VASP 6.6.1 calculations at the rev-vdW-DF2 level supplied the volume per atom, elastic constant C33 and density of the 12 crystals of two elements collected here.

| crystal | structure | volume per atom (Å³) | C33 (GPa) | density (g/cm³) |
|---|---|---|---|---|
| As4Se3 | R-3m | 22.75 | 45 | 5.60 |
| GeSe | P6_3mc | 24.04 | 30 | 5.24 |
| GaP | P6_3/mmc | 24.72 | 16 | 3.38 |
| SiSe2 | I-42d | 25.62 | 43 | 4.02 |
| MoTe2 | P6_3/mmc | 25.35 | 47 | 7.67 |
| WSe2 | R3m | 20.66 | 45 | 9.16 |
| TiTe2 | P6_3/mmc | 27.43 | 43 | 6.12 |
| MnBr2 | CdI2 type | 26.39 | 25 | 4.50 |
| BN | R3m | 8.84 | 36 | 2.33 |
| TiTe2 | CdI2 type | 26.49 | 47 | 6.33 |
| GeS2 | P4_2/nmc | 22.19 | 28 | 3.41 |
| GeSe2 | CdI2 type | 22.96 | 26 | 5.56 |

- The 3 crystals that contain tellurium have a mean elastic constant C33 of 46 GPa, against 33 GPa for the rest.
- Crystals with a higher elastic constant C33 tend to have a higher density as well.
- One pair that goes against it is BN and MnBr2. Although BN has the higher elastic constant C33, 36 GPa compared with 25 GPa, its density of 2.33 g/cm³ is lower than the 4.50 g/cm³ of MnBr2.